### Crystals of space group P-42m that contain arsenic compared by mean nearest-neighbour distance and formation energy

We calculated the mean nearest-neighbour distance and formation energy of 12 crystals of space group P-42m that contain arsenic with PET-OMAD-S, using UPET, and collected the results in the table below.

| crystal | mean nearest-neighbour distance (Å) | formation energy (eV/atom) |
|---|---|---|
| MgSn5As4 | 2.83 | 0.12 |
| In4AsPN2 | 2.31 | 0.06 |
| MgCd5As4 | 2.71 | 0.02 |
| MgZn5As4 | 2.53 | -0.02 |
| Al4Bi2SbAs | 2.59 | -0.05 |
| Mg3Sb2As2P2 | 2.66 | -0.09 |
| In4SbAs2P | 2.62 | -0.15 |
| Ga4AsPN2 | 2.11 | -0.23 |
| Ga4SbAs2P | 2.44 | -0.26 |
| Al4SbAs2P | 2.45 | -0.35 |
| Al4SbAsN2 | 2.10 | -0.47 |
| Al4AsPN2 | 2.07 | -0.68 |

The formation energy and the mean nearest-neighbour distance mostly move together here. A crystal with a higher formation energy usually also has a larger mean nearest-neighbour distance. One exception is In4AsPN2 compared with In4SbAs2P: In4AsPN2 has the higher formation energy of the two (0.06 eV/atom against -0.15 eV/atom), yet its mean nearest-neighbour distance is smaller (2.31 Å against 2.62 Å).